Density, formation energy and volume per atom across a set of crystals of 5 elements

Each row of the table is one of 9 crystals of 5 elements, and the columns give the density, formation energy and volume per atom. These numbers were not measured but calculated, with MACE-MPA-0 in MACE.

| crystal | structure | density (g/cm³) | formation energy (eV/atom) | volume per atom (Å³) |
|---|---|---|---|---|
| Li2Al2SiGe3O12 | P1 | 3.9 | -2.4115 | 10.840 |
| YScAlInN4 | Cm | 5.5 | -1.0488 | 12.406 |
| CdSiGeSnO7 | P1 | 5.2 | -2.0255 | 12.894 |
| Ba4ZrHf2TiO12 | P4/mmm | 7.1 | -3.4098 | 14.561 |
| BaSr2Zr2SnO9 | Cmmm | 5.7 | -3.0218 | 14.701 |
| Ba2Hf4SnPbO12 | Pmm2 | 8.5 | -3.1149 | 14.760 |
| BaSrZrHfO6 | P4mm | 6.6 | -3.4442 | 14.812 |
| Ti2Cr2CuAgS8 | Imm2 | 4.0 | -0.8583 | 18.703 |
| ZrHfSiSnSe8 | Pmmm | 5.6 | -0.6200 | 25.787 |

Comparing any two crystals in the table, the one with the higher density will usually have the lower formation energy. This is a general pattern rather than a rule without exceptions. One exception is given by ZrHfSiSnSe8 and Li2Al2SiGe3O12, with values of density of 5.6 g/cm³ and 3.9 g/cm³ and values of formation energy of -0.6200 eV/atom and -2.4115 eV/atom. Here the crystal with the higher density, ZrHfSiSnSe8, has the higher formation energy.

The density spans a range from 3.9 g/cm³ for Li2Al2SiGe3O12 up to 8.5 g/cm³ for Ba2Hf4SnPbO12. These are the lowest and highest values in the table. Taking the mean density over the 4 crystals that contain barium gives 7.0 g/cm³. For the remaining crystals, the mean is 4.8 g/cm³.